**Table of effective electron mass and minimum optical phonon frequency for crystals that contain zinc**

The table below lists 9 crystals that contain zinc with their effective electron mass and minimum optical phonon frequency, all calculated with PBE in GPAW 26.7.0.

```
crystal,electron mass (mₑ),min. optical phonon at Γ (cm⁻¹)
Sr2ZnMoO6 (Fm-3m),1.59,-136
Ta2Zn2O7 (Fd-3m),0.29,-119
ZnHgS2 (P6_3mc),0.07,25
ZnCd3Te4 (P-43m),0.06,36
Mg2ZnCdS4 (P3m1),0.20,40
MgZnSe2 (R-3m),0.22,41
ZnCd3S4 (P-43m),0.13,55
Mg2Zn2TeSe3 (Fmm2),0.14,64
Na2ZnGeO4 (C2/m),0.31,149
```

We find no clear connection between the minimum optical phonon frequency and the effective electron mass in these crystals. Averaged over the 3 crystals that contain oxygen, the minimum optical phonon frequency is -35 cm⁻¹, compared with 44 cm⁻¹ for the remaining crystals. Among these crystals, Na2ZnGeO4 has the highest minimum optical phonon frequency, at 149 cm⁻¹, and Sr2ZnMoO6 the lowest minimum optical phonon frequency, at -136 cm⁻¹.

In the table of phonon frequencies, a negative entry stands for an imaginary frequency. Such a value tells us that the structure is not stable in this form.